### Maximum zone-centre phonon frequency without LO shift and elastic constant C13 of crystals of space group P4/mmm

This table holds the maximum zone-centre phonon frequency without LO shift and elastic constant C13 of 9 crystals of space group P4/mmm. The numbers come from optB88-vdW calculations run in SIESTA.

```
crystal   max. phonon at Γ, no LO shift (cm⁻¹)  C13 (GPa)
ReTcO6                                  889.61       50.8
Rb2Sn2O5                                643.34       35.3
Li5AgSO2                                584.54       35.8
Li2PbAsN                                527.69       25.0
ZrHfN2                                  498.86      108.1
SrZnO2                                  489.79       28.3
HfGeN2                                  400.72      106.1
La2PN                                   264.82       37.9
NaBi                                    164.54       15.1
```

Plot maximum zone-centre phonon frequency without LO shift against elastic constant C13 for these crystals. The points show no clear pattern. Of the crystals listed, 4 contain oxygen. Their maximum zone-centre phonon frequency without LO shift averages 651.82 cm⁻¹, against 371.33 cm⁻¹ for the others. Of all crystals in the table, ReTcO6 has the highest maximum zone-centre phonon frequency without LO shift (889.61 cm⁻¹). NaBi has the lowest maximum zone-centre phonon frequency without LO shift (164.54 cm⁻¹).